**Density and Fermi velocity in crystals that contain boron**

The table lists the density and Fermi velocity of 12 crystals that contain boron. All values were calculated with PBE in Quantum ESPRESSO.

| crystal | structure | density (g/cm³) | mean Fermi velocity (×10⁵ m/s) |
|---|---|---|---|
| Ta2B | CdI2 type | 14.09 | 3.9 |
| TaB2 | P6/mmm | 12.18 | 8.5 |
| NbVBC | R3m | 6.54 | 3.6 |
| InBBiP | Pmm2 | 6.48 | 6.7 |
| BAs | NiAs type | 5.64 | 11.2 |
| InBAs2 | P3m1 | 5.42 | 3.9 |
| B2SbN | P-4m2 | 5.41 | 6.3 |
| ScBSb2 | P3m1 | 5.34 | 2.4 |
| TiB | rock salt | 4.19 | 5.7 |
| ScB2 | P6/mmm | 3.67 | 6.0 |
| SiBC | P-6m2 | 2.88 | 12.6 |
| MgB2 | P6/mmm | 2.65 | 8.3 |

We find no clear link between the density and the Fermi velocity here. Of all crystals here, SiBC has the highest Fermi velocity, with 12.6 ×10⁵ m/s. At the other end is ScBSb2, with 2.4 ×10⁵ m/s.